This section reports the mean nearest-neighbour distance and surface energy of 12 films that contain phosphorus. The values were calculated with UPET, using PET-OMAD-S.

| crystal | crystal structure | film | mean nearest-neighbour distance (Å) | surface energy (J/m²) |
|---|---|---|---|---|
| Zn2PI(11-20) | P3m1 | 6.1 Å | 2.36 | 0.35 |
| GaSbP6(11-20) | R3m | 10.9 Å | 2.29 | 0.41 |
| AlIn2Sb2P(010) | Cm | 4.4 Å | 2.50 | 0.47 |
| AlInSbP(11-20) | R3m | 6.3 Å | 2.49 | 0.50 |
| In3P2N(11-20) | P3m1 | 7.9 Å | 2.32 | 0.55 |
| Ga2In2AsP3(11-20) | R3m | 8.2 Å | 2.41 | 0.63 |
| Ga2In3As2P3(100) | Imm2 | 6.2 Å | 2.47 | 0.69 |
| Al2In3P5(11-20) | R3m | 8.2 Å | 2.41 | 0.77 |
| MgSiP2(010) | Pna2_1 | 8.1 Å | 2.27 | 0.78 |
| CaZn2P2(10-11) | P-3m1 | 6.1 Å | 2.41 | 1.05 |
| Ru2P(010) | Pnma | 7.7 Å | 2.31 | 2.38 |
| Nb2AsP(010) | Imm2 | 5.1 Å | 2.50 | 2.62 |

No tendency linking the mean nearest-neighbour distance to the surface energy could be identified from these data.